For 10 films that contain bromine, the table gives the minimum direct gap, electron affinity and ionisation energy as calculated with HSE06 in VASP 6.6.1. PBEsol supplies the relaxed structures on which these calculations rest.

| crystal | crystal structure | film | minimum direct gap (eV) | electron affinity (eV) | ionisation energy (eV) |
|---|---|---|---|---|---|
| InBr(010) | Cmcm | 18.1 Å | 1.885 | 3.049 | 4.5 |
| In2IBr(110) | Amm2 | 9.8 Å | 1.966 | 3.231 | 5.1 |
| Cd2AsBr(11-20) | P3m1 | 8.9 Å | 1.555 | 3.973 | 5.5 |
| SiGe3Br(010) | – | 13 Å, H-capped, Br at the surface | 0.946 | 4.810 | 5.8 |
| Cu5Br2Cl3(110) | – | 9 Å, Br at the surface | 2.561 | 3.674 | 6.2 |
| Cs2PtI2Br4(110) | – | 8 Å, I at the surface | 1.826 | 4.547 | 6.3 |
| Cs2PtH2Br4(110) | – | 8 Å, H at the surface | 3.701 | 2.610 | 6.3 |
| NaBr(110) | rock salt | 6.3 Å | 4.583 | 2.027 | 6.6 |
| Cs3H3Br2F4(100) | – | 9 Å, Br at the surface | 5.289 | 1.841 | 7.1 |
| NaAsBrF5(001) | – | 8 Å, Br at the surface | 4.509 | 3.953 | 8.5 |

Crystals with a larger minimum direct gap mostly have a smaller electron affinity. NaAsBrF5(001) and InBr(010) break the tendency. The minimum direct gap is larger for NaAsBrF5(001) (4.509 eV, against 1.885 eV), while the electron affinity is larger for NaAsBrF5(001) (3.953 eV, against 3.049 eV).